For 10 crystals of three elements, the minimum direct gaps were computed at the revPBE+D3(BJ) level with CP2K 2026.2. The table gives the results. The crystal structures had been relaxed with PBE+D3(BJ) before these calculations. The mean atomic mass listed here is derived from the formula rather than calculated.

```
crystal          mean atomic mass (u)  minimum direct gap (eV)
AlB5N6 (R32)                     13.8                     3.76
B6PN5 (Amm2)                     13.8                     1.15
Mg4H2O5 (P-3m1)                  16.3                     4.63
SrH4O3 (Pmc2_1)                  17.5                     4.65
BaSnF4 (P4/nmm)                  55.3                     3.67
SrPbF4 (P4/nmm)                  61.8                     4.25
CdSnO2 (P4mm)                    65.8                     1.15
Ga4TeSe3 (P3m1)                  80.4                     0.50
In6Se5S (Cm)                     93.0                     0.43
Bi3SbTe6 (Cm)                   151.4                     0.17
```

As the mean atomic mass grows, the minimum direct gap tends to fall, though not in every case. Compare SrPbF4 and B6PN5: the mean atomic mass is 61.8 u for SrPbF4 and 13.8 u for B6PN5, while the minimum direct gap is 4.25 eV and 1.15 eV. Against the tendency, the minimum direct gap of SrPbF4 is larger. Of all entries, SrH4O3 has the largest minimum direct gap, 4.65 eV, and Bi3SbTe6 the smallest, 0.17 eV.